The table below gives the mean nearest-neighbour distance and formation energy of 14 crystals of space group R3m, calculated with PET-OMat-S in UPET.

```
crystal    mean nearest-neighbour distance (Å)  formation energy (eV/atom)
Ca4SiGe7                                 2.727                       −0.47
Sn4Se3S5                                 2.639                       −0.37
CoSnSb2                                  2.563                        0.22
NiCuTeSe                                 2.547                       −0.08
SiGe2Pb                                  2.512                        0.24
Fe2CoNi                                  2.503                        0.05
CrCuSe2                                  2.418                       −0.37
V2CoIrSi8                                2.390                       −0.28
Ga4Sb2PN                                 2.348                        0.03
ScNbCS                                   2.341                       −1.06
ZrMoCN                                   2.218                       −0.77
AlCuIN                                   2.114                        0.21
Zn2Si2C3                                 1.924                        0.42
ScBN2                                    1.715                       −0.67
```

- The values of mean nearest-neighbour distance span the interval between ScBN2, with 1.715 Å, and Ca4SiGe7, with 2.727 Å.
- Judged from this table, mean nearest-neighbour distance and formation energy are not related in any obvious manner.
- With mean nearest-neighbour distances of 2.348 Å and 2.341 Å, Ga4Sb2PN and ScNbCS are hardly distinguishable by mean nearest-neighbour distance, yet the formation energy is 0.03 eV/atom for the one and −1.06 eV/atom for the other.